Here you will find 9 films that contain antimony, each with its mean nearest-neighbour distance and band gap as calculated in SIESTA 5.4.2 at the PBE level.

| crystal | crystal structure | film | mean nearest-neighbour distance (Å) | band gap (eV) |
|---|---|---|---|---|
| In3Sb(111) | – | 9 Å, Sb at the surface | 3.098 | 0.00 |
| SnSb(001) | – | 9 Å, Sn at the surface | 3.033 | 0.00 |
| InSb(110) | zinc blende | 18.8 Å | 2.876 | 0.29 |
| MnSb4(110) | – | 8 Å, Sb at the surface | 2.754 | 0.00 |
| CuAuSb(100) | – | 8 Å, Au at the surface | 2.688 | 0.00 |
| Ga3Sb2P(110) | – | 13 Å, P at the surface | 2.569 | 0.28 |
| AlCu6Sb(111) | – | 8 Å, Sb at the surface | 2.557 | 0.00 |
| Al2SbP(110) | – | 8 Å, Sb at the surface | 2.424 | 0.15 |
| NbSbF(11-20) | R3m | 6.1 Å | 2.322 | 0.00 |

Looking at the mean nearest-neighbour distance, NbSbF(11-20) is at the low end of the table with 2.322 Å and In3Sb(111) at the high end with 3.098 Å. No clear link between the mean nearest-neighbour distance and the band gap shows up in these results.